## Refractive index at 589 nm and median optical transition energy, computed for crystals that contain oxygen

Listed here are 8 crystals that contain oxygen with their refractive index at 589 nm and median optical transition energy. The values come from calculations with r2SCAN (shifted to the evGW0@PBEsol gap), run in VASP. The column of mean atomic masses is taken from the formulas and not from the calculations.

| crystal | structure | mean atomic mass (u) | refractive index at 589 nm | median optical transition energy (eV) |
|---|---|---|---|---|
| ZrTiPb2O6 | P4/mmm | 64.95 | 2.6 | 7.006 |
| Ba2ZrTiO6 | P4/mmm | 50.97 | 2.1 | 10.058 |
| SrBi2O6 | P-31m | 66.84 | 2.1 | 8.928 |
| Sr2ZrTiO6 | P4/mmm | 41.03 | 2.0 | 9.989 |
| LaSO | Cmce | 62.32 | 2.2 | 9.751 |
| LaSeO | Cmce | 77.96 | 2.4 | 8.236 |
| Ca2ZrTiO6 | P4/mmm | 31.52 | 2.0 | 9.588 |
| Ba2TaBiO6 | C2/m | 76.06 | 2.2 | 8.082 |

In most cases, a crystal whose refractive index at 589 nm is higher also has a higher mean atomic mass. Compared with Ba2TaBiO6, ZrTiPb2O6 has a higher refractive index at 589 nm, 2.6 against 2.2. Even so, its mean atomic mass of 64.95 u is lower than that of Ba2TaBiO6, 76.06 u.